# Elastic constant C12, lattice parameter c and formation energy across crystals of space group I4/m that contain nitrogen

Let's look at 10 crystals of space group I4/m that contain nitrogen. We use UPET 0.3.1 with PET-OMat-S to calculate their elastic constant C12, lattice parameter c and formation energy, and the table sums them up.

```
crystal  C12 (GPa)  c (Å)  formation energy (eV/atom)
LuSc4N5      91.19   4.57                       -1.95
Nb4CN4       97.31   4.28                       -0.80
Sc4InN5     100.32   4.56                       -1.50
Sc4AlN5     112.30   4.48                       -1.75
Sc4GaN5     123.00   4.50                       -1.55
HfV4N5      133.03   4.16                       -1.21
Zr5CN4      134.78   4.62                       -1.67
Zr4HfN5     145.19   4.58                       -1.82
Hf5CN4      145.34   4.55                       -1.68
Ti4NbN5     171.32   4.30                       -1.61
```

If we plot formation energy against elastic constant C12 for these crystals, we get no clear pattern. Ti4NbN5 has the highest elastic constant C12 in the table, 171.32 GPa, and LuSc4N5 has the lowest, 91.19 GPa.

Group the 4 crystals that contain scandium together, and their mean elastic constant C12 comes to 106.70 GPa. The rest come to 137.83 GPa. Sc4AlN5 112.30 GPa, Sc4GaN5 123.00 GPa, Sc4InN5 100.32 GPa: we swap one element down its group, but the elastic constant C12 doesn't move in one direction all the way.